This table lists mean nearest-neighbour distance and shear modulus for 12 crystals that contain tin. All values were calculated with r2SCAN in the unnamed plane-wave code.

| crystal | structure | mean nearest-neighbour distance (Å) | shear modulus (GPa) |
|---|---|---|---|
| Si7Sn | Pm | 2.3795 | 59.3 |
| SiSn3 | Fmm2 | 2.6322 | 25.2 |
| Cu3Pd3Sn2 | P-6m2 | 2.6973 | 45.1 |
| CdSn4Se5 | I4/m | 2.8776 | 23.7 |
| SiSn3O8 | P2/m | 1.9363 | 110.9 |
| SnAs | rock salt | 2.8742 | 36.4 |
| Zr4NiPd3Sn4 | P-43m | 2.6927 | 65.8 |
| ZrGe2SnO8 | P-1 | 1.9064 | 131.4 |
| TiSnO4 | Pmmm | 1.9899 | 107.8 |
| Si3GeSn2N8 | Pm | 1.7851 | 70.7 |
| Ti4Fe8SnC3 | Pm-3m | 2.3530 | 30.9 |
| CoNiSn2 | P4/mmm | 2.7031 | 15.6 |

A larger mean nearest-neighbour distance tends to go with a lower shear modulus. Compare Zr4NiPd3Sn4 with Ti4Fe8SnC3. The mean nearest-neighbour distance of Zr4NiPd3Sn4, 2.6927 Å, is larger than the 2.3530 Å of Ti4Fe8SnC3. The shear modulus of Zr4NiPd3Sn4, 65.8 GPa, is higher than the 30.9 GPa of Ti4Fe8SnC3. This goes against the tendency.